Calculation record: maximum shift of a host atom, outward shift of the neighbours and defect formation energy of point defects in crystals that contain gallium

This table contains 8 point defects in crystals that contain gallium. For each, the maximum shift of a host atom, outward shift of the neighbours and defect formation energy were calculated with PBE in GPAW.

<table>
<tr><th>crystal</th><th>crystal structure</th><th>defect</th><th>max. shift of a host atom (Å)</th><th>mean outward shift of neighbours (Å)</th><th>defect formation energy (eV)</th></tr>
<tr><td>AlGaH6</td><td>Imma</td><td>H vacancy (next to 1 Al and 1 Ga), cell of 31 atoms</td><td>0.2</td><td>0.1</td><td>0.76</td></tr>
<tr><td>Ga3AlAs4</td><td>Amm2</td><td>As-on-Ga antisite (site 1 of 2), cell of 32 atoms</td><td>0.2</td><td>0.1</td><td>1.91</td></tr>
<tr><td>Li2AlGaTe4</td><td>I-4</td><td>Li-on-Ga antisite, cell of 32 atoms</td><td>0.1</td><td>0.1</td><td>1.32</td></tr>
<tr><td>Ga2S3</td><td>Cc</td><td>S vacancy (site 2 of 3), cell of 29 atoms</td><td>0.7</td><td>0.0</td><td>1.56</td></tr>
<tr><td>Ga4Sb3As</td><td>Amm2</td><td>As-on-Sb antisite (site 2 of 2), cell of 32 atoms</td><td>0.1</td><td>-0.1</td><td>-0.27</td></tr>
<tr><td>Ga2InSb3</td><td>P3m1</td><td>Sb vacancy (next to 3 Ga and 1 In), cell of 23 atoms</td><td>1.2</td><td>-0.3</td><td>2.19</td></tr>
<tr><td>Ga2SeS</td><td>–</td><td>Se vacancy, sheet, cell of 35 atoms</td><td>0.3</td><td>-0.3</td><td>2.40</td></tr>
<tr><td>AlGa2SbAs2</td><td>Imm2</td><td>Sb vacancy, cell of 29 atoms</td><td>0.6</td><td>-0.5</td><td>2.40</td></tr>
</table>

In most cases, a higher defect formation energy goes with a smaller outward shift of the neighbours. The As-on-Ga antisite in Ga3AlAs4 and the As-on-Sb antisite in Ga4Sb3As depart from this tendency. The defect formation energy of the As-on-Ga antisite in Ga3AlAs4 is higher (1.91 eV against -0.27 eV), but its outward shift of the neighbours is larger (0.1 Å against -0.1 Å). The defects are neutral, and their energies are for atoms exchanged with the pure elements.